# Calculated maximum atomic spin moment and maximum gap near the Fermi level for a set of point defects in crystals that contain aluminium

The table below collects the maximum atomic spin moment and maximum gap near the Fermi level of 10 point defects in crystals that contain aluminium, all of which were calculated at the LDA level with CP2K. Structural relaxation preceded the calculations and was performed with r2SCAN.

| crystal | crystal structure | defect | max. spin moment of an atom (μB) | max. gap near the Fermi level (eV) |
|---|---|---|---|---|
| CaAl2O4 | P2_1/m | Sc-doped, cell of 28 atoms | 0.8 | 4.2 |
| InAlN2 | P3m1 | In vacancy, cell of 35 atoms | 0.8 | 0.6 |
| YAlO3 | Pnma | 4.17% P | 0.7 | 3.4 |
| GaAlN2 | Cm | Ga vacancy (site 1 of 3), cell of 35 atoms | 0.7 | 2.2 |
| K2NaAlF6 | Fm-3m | F vacancy, cell of 39 atoms | 0.6 | 5.2 |
| AlN | wurtzite | H interstitial, cell of 49 atoms | 0.4 | 2.4 |
| Al2GaN3 | P-3m1 | N interstitial, cell of 25 atoms | 0.3 | 2.3 |
| Al4SbAs2P | Pmm2 | Sb vacancy, cell of 31 atoms | 0.3 | 0.4 |
| Al2O3 | R-3c | Hg-doped, cell of 70 atoms | 0.2 | 4.1 |
| ScAlO3 | R32 | Zn-doped, cell of 40 atoms | 0.1 | 4.1 |

The maximum atomic spin moments do not follow the maximum gaps near the Fermi level in any recognisable way across these crystals.